Poisson's ratio and Young's modulus for a set of crystals of space group Cm that contain phosphorus

Below you will find 12 crystals of space group Cm that contain phosphorus, together with their Poisson's ratio and Young's modulus. These numbers were calculated using UPET and PET-MAD-S 1.6.

<table>
<tr><th>crystal</th><th>Poisson's ratio</th><th>Young's modulus (GPa)</th></tr>
<tr><td>Al2GaIn2P5</td><td>0.269</td><td>101</td></tr>
<tr><td>Al5In2AsP6</td><td>0.265</td><td>102</td></tr>
<tr><td>WMoSbP3</td><td>0.203</td><td>266</td></tr>
<tr><td>Al2B2PN3</td><td>0.311</td><td>173</td></tr>
<tr><td>Al2In3Sb2P3</td><td>0.282</td><td>76</td></tr>
<tr><td>Nb3AsP2</td><td>0.253</td><td>244</td></tr>
<tr><td>Al3GaPN3</td><td>0.265</td><td>225</td></tr>
<tr><td>WMoAsP3</td><td>0.211</td><td>269</td></tr>
<tr><td>Al3Ga2InP5N</td><td>0.263</td><td>122</td></tr>
<tr><td>In6SbAs3P2</td><td>0.302</td><td>67</td></tr>
<tr><td>AlGa2P2N</td><td>0.238</td><td>159</td></tr>
<tr><td>WMoBiP3</td><td>0.231</td><td>237</td></tr>
</table>

Of the crystals in the table, Al2B2PN3 has the highest Poisson's ratio, at 0.311, and WMoSbP3 has the lowest, at 0.203. There is a tendency here: the higher the Young's modulus, the lower the Poisson's ratio. It does not hold for every pair. Compare Al2B2PN3 with Al2GaIn2P5. Although Al2B2PN3 has the higher Young's modulus of the two (173 GPa and 101 GPa), its Poisson's ratio of 0.311 is higher than the 0.269 of Al2GaIn2P5.